For 16 crystals that contain nickel, the elastic constant C11, bulk modulus, elastic constant C44 and volume per atom were calculated with EAM using LAMMPS 22 Jul 2025, and the results are gathered in the following table.

```
crystal              C11 (GPa)  bulk modulus (GPa)  C44 (GPa)  volume per atom (Å³)
Al2Ni5Pt (R-3m)            230               141.7       34.7                  12.4
Ti2TaAl11Ni2 (P4mm)        109                73.3       39.4                  16.0
Fe3Co2Ni (P4/mmm)          191               166.3      120.2                  11.4
Co2NiPt (R3m)              281               183.9       53.7                  12.0
FeCo2Ni (P4/mmm)           192               161.2      104.9                  11.2
Co3Ni2Pt (I4_1/amd)        237               189.4      100.1                  11.4
FeCo2Ni (I-4m2)            193               161.1      106.6                  11.2
Fe2CoNi2 (I4/mmm)          263               149.7      107.0                  11.2
AlNiCuPt (F-43m)           159               150.8       75.7                  12.7
NiPd (NiAs type)           225               145.7       34.6                  13.2
Co2Ni2Pd (R-3m)            274               171.6       58.1                  12.0
FeNi3Pt (I4mm)             243               163.7      108.6                  11.6
NiAgPt2 (R-3m)             321               189.2       40.6                  14.1
Co2NiAg (I4/mmm)           171               147.0       65.1                  12.9
Ni2Cu5 (R-3m)              247               148.0       48.9                  11.6
CoNiCu (P3m1)              276               154.6       60.0                  11.3
```

- A close match in volume per atom does not guarantee a similar elastic constant C44: Co3Ni2Pt and CoNiCu, with 11.4 Å³ and 11.3 Å³, have an elastic constant C44 of 100.1 GPa and 60.0 GPa respectively.
- On the whole, crystals with a larger volume per atom tend to have a lower elastic constant C44, although the tendency is not without exceptions.
- AlNiCuPt runs against this tendency: its volume per atom of 12.7 Å³ is larger than that of Ni2Cu5 (11.6 Å³), yet its elastic constant C44, 75.7 GPa, is higher than the 48.9 GPa found for Ni2Cu5.
- Another case runs against the trend. Although the volume per atom of Fe3Co2Ni is larger than that of FeCo2Ni (P4/mmm) (11.4 Å³ versus 11.2 Å³), the elastic constant C44 of Fe3Co2Ni is higher, at 120.2 GPa compared with 104.9 GPa.
- The mean volume per atom is 13.7 Å³ among the 3 crystals that contain aluminium and 11.9 Å³ among those that do not.